The following table holds the electron affinity, minimum direct gap and ionisation energy of 9 films with (111) faces that contain chlorine. Each value was obtained from an HSE06@PBE calculation in GPAW 26.7.0. The calculations start from structures relaxed with another method, PBEsol.

\begin{tabular}{lrrrrr}
\hline
crystal & crystal structure & film & electron affinity (eV) & minimum direct gap (eV) & ionisation energy (eV) \\
\hline
Cs2SnCl6(111) & Fm-3m & 11.9 Å & 3.689 & 4.18 & 7.9 \\
CaICl(111) & – & 8 Å, I at the surface & 2.153 & 5.79 & 7.7 \\
CaBrCl(111) & – & 8 Å, Br at the surface & 2.036 & 6.48 & 8.3 \\
CaClF(111) & – & 8 Å, F at the surface & 1.303 & 6.67 & 7.7 \\
Cs2HfCl6(111) & Fm-3m & 17.8 Å & 1.969 & 5.82 & 7.8 \\
CaCl2(111) & – & 8 Å, Cl at the surface & 1.732 & 6.97 & 8.3 \\
Si4Cl(111) & – & 13 Å, H-capped, Cl at the surface & 4.547 & 2.33 & 6.0 \\
Cs2TeCl6(111) & Fm-3m & 6.0 Å & 2.969 & 3.83 & 6.5 \\
SrCl2(111) & fluorite & 4.0 Å & 1.850 & 6.53 & 8.2 \\
\hline
\end{tabular}

The electron affinity is largest for Si4Cl(111) (4.547 eV). It is smallest for CaClF(111) (1.303 eV). On the whole, the crystals with the larger minimum direct gap are those with the smaller electron affinity. Cs2SnCl6(111) and Cs2TeCl6(111) form an exception. The minimum direct gap of Cs2SnCl6(111) (4.18 eV) is larger than that of Cs2TeCl6(111) (3.83 eV). Even so, the electron affinity of Cs2SnCl6(111) (3.689 eV) is larger than that of Cs2TeCl6(111) (2.969 eV). Of the crystals in the table, 4 contain calcium. Their electron affinity averages 1.806 eV, against 3.005 eV for the others.